Calculated values of effective electron mass and energy above the bulk for 14 sheets that contain molybdenum follow. All runs used r2SCAN+D3(BJ) in VASP 6.6.1.

| crystal | form | electron mass (mₑ) | energy above the bulk (J/m²) |
|---|---|---|---|
| WMoSe4 | single layer | 0.426 | 0.449 |
| WMoSe3S | single layer | 0.427 | 0.436 |
| Mo4Se7S | 2 layers | 0.537 | 0.450 |
| W2MoS6 | single layer | 0.352 | 0.451 |
| Mo3TeSeS4 | 2 layers | 0.518 | 0.461 |
| W3MoTeS7 | single layer | 0.380 | 0.433 |
| WMo3S8 | single layer | 0.409 | 0.445 |
| WMoSeS3 | single layer | 0.402 | 0.447 |
| W2MoSeS5 | 2 layers | 0.376 | 0.471 |
| MoS2 | single layer | 0.433 | 0.441 |
| Mo2TeSe2S | single layer | 0.549 | 0.387 |
| WMoTeSe3 | single layer | 0.474 | 0.445 |
| Mo4Se5S3 | 2 layers | 0.519 | 0.443 |
| Mo2SeS3 | 2 layers | 0.478 | 0.452 |

The largest effective electron mass belongs to Mo2TeSe2S, the smallest to W2MoS6. There is no evident relation between energy above the bulk and effective electron mass in these data. The 8 crystals that contain tungsten have a mean effective electron mass of 0.406 mₑ, the others one of 0.506 mₑ. The effective electron mass of Mo4Se7S is 0.537 mₑ, that of W2MoS6 0.352 mₑ, although their energy above the bulk is nearly the same (0.450 J/m² against 0.451 J/m²).